Computed minimum optical phonon frequency, Debye temperature and longitudinal speed of sound for a set of crystals that contain tellurium

Using VASP with LDA, we calculated the minimum optical phonon frequency, Debye temperature and longitudinal speed of sound of 13 crystals that contain tellurium. The table summarizes the values.

\begin{tabular}{lrrrr}
\hline
crystal & structure & min. optical phonon at Γ (cm⁻¹) & elastic Debye temperature (K) & longitudinal speed of sound (km/s) \\
\hline
GaInAg2Te4 & Fmm2 & 34.01 & 171.31 & 3.431 \\
KNaTe & P4/nmm & 60.41 & 190.32 & 3.297 \\
GeTe & R3m & 79.02 & 262.19 & 3.853 \\
ZnHg3Te4 & P-4m2 & 21.09 & 156.08 & 3.050 \\
ZnCd2Hg3Te6 & Cm & 23.20 & 156.73 & 3.102 \\
MgTe & wurtzite & 36.41 & 181.61 & 3.740 \\
MgZnTe2 & R3m & 39.53 & 203.13 & 3.769 \\
ZnHg2Te3 & Imm2 & 26.49 & 163.31 & 3.118 \\
Zn3Te2Se & I-4m2 & 52.45 & 244.16 & 4.063 \\
Sb4Te5Se & C2/m & 39.98 & 212.87 & 3.450 \\
ZnCd3Te4 & P-43m & 38.88 & 180.15 & 3.454 \\
Mg3TeS2 & P3m1 & 43.13 & 265.79 & 4.975 \\
Mg4TeSe2S & Amm2 & 44.82 & 242.54 & 4.580 \\
\hline
\end{tabular}

The minimum optical phonon frequency ranges from 21.09 cm⁻¹ for ZnHg3Te4 to 79.02 cm⁻¹ for GeTe. The Debye temperature and the minimum optical phonon frequency mostly move in the same direction. A crystal with a higher Debye temperature usually also has a higher minimum optical phonon frequency. Compare Mg3TeS2 and KNaTe: the Debye temperature is higher for Mg3TeS2 (265.79 K as opposed to 190.32 K), yet the minimum optical phonon frequency of Mg3TeS2 is lower, at 43.13 cm⁻¹ against 60.41 cm⁻¹. Of the crystals in the table, 3 contain mercury. Their mean minimum optical phonon frequency is 23.59 cm⁻¹, while the remaining crystals average 46.86 cm⁻¹. The Debye temperature of GeTe (262.19 K) is close to that of Mg3TeS2 (265.79 K), but the minimum optical phonon frequency is clearly different, at 79.02 cm⁻¹ against 43.13 cm⁻¹.